We calculated the minimum direct gaps of 13 crystals that contain oxygen with vdW-DF-cx in SIESTA. The table collects the results. Before the calculations, each structure was relaxed with PBEsol. The column of mean atomic mass comes from the formula, not from the calculations.

```json
[
  {"crystal": "Ba2ScNbO6 (P4/mmm)", "minimum direct gap (eV)": 0.62, "mean atomic mass (u)": 50.85},
  {"crystal": "ZrHfSn2O6 (P4/mmm)", "minimum direct gap (eV)": 1.75, "mean atomic mass (u)": 60.31},
  {"crystal": "Lu2NbVO8 (C2)", "minimum direct gap (eV)": 2.65, "mean atomic mass (u)": 51.81},
  {"crystal": "Al2GaInO6 (Cm)", "minimum direct gap (eV)": 2.95, "mean atomic mass (u)": 33.45},
  {"crystal": "MgZnO2 (P4mm)", "minimum direct gap (eV)": 3.01, "mean atomic mass (u)": 30.42},
  {"crystal": "Ba2Zr2Ge3O12 (R-3)", "minimum direct gap (eV)": 3.30, "mean atomic mass (u)": 45.63},
  {"crystal": "BaSrZr2O6 (Cmmm)", "minimum direct gap (eV)": 3.31, "mean atomic mass (u)": 50.34},
  {"crystal": "ZrHf3O8 (Pmmm)", "minimum direct gap (eV)": 3.42, "mean atomic mass (u)": 62.89},
  {"crystal": "LiNbO3 (R3c)", "minimum direct gap (eV)": 3.43, "mean atomic mass (u)": 29.57},
  {"crystal": "BaSrHf2O6 (Fm-3m)", "minimum direct gap (eV)": 3.61, "mean atomic mass (u)": 67.79},
  {"crystal": "ZrGeO4 (I4_1/a)", "minimum direct gap (eV)": 3.99, "mean atomic mass (u)": 37.98},
  {"crystal": "HfO2 (P4_2/nmc)", "minimum direct gap (eV)": 4.68, "mean atomic mass (u)": 70.16},
  {"crystal": "HfSiO4 (F-43m)", "minimum direct gap (eV)": 4.98, "mean atomic mass (u)": 45.10}
]
```

In this set, the mean atomic mass does not follow the minimum direct gap in any clear way. A pair with similar minimum direct gap but clearly different mean atomic mass is ZrHf3O8 (3.42 eV, 62.89 u) and LiNbO3 (3.43 eV, 29.57 u). The minimum direct gap is largest for HfSiO4 (4.98 eV) and smallest for Ba2ScNbO6 (0.62 eV).